For 7 crystals of space group I4/mmm, the table gives the cohesive energies obtained from PBEsol calculations in VASP. Before these calculations, all structures were relaxed with r2SCAN. Mean atomic masses in the table follow directly from the formulas and are not results of the calculations.

```
crystal  mean atomic mass (u)  cohesive energy (eV/atom)
Li3Sb                   35.65                       2.69
Cd2SiO4                 45.27                       4.63
SrO2                    39.87                       4.83
BaO2                    56.44                       4.94
Ba2SiO4                 52.39                       6.03
Sr2SiO4                 38.19                       6.09
Ca2SiO4                 24.61                       6.27
```

Among these crystals, Ca2SiO4 has the highest cohesive energy, at 6.27 eV/atom, while Li3Sb has the lowest, at 2.69 eV/atom. No clear link between the cohesive energy and the mean atomic mass appears among these crystals.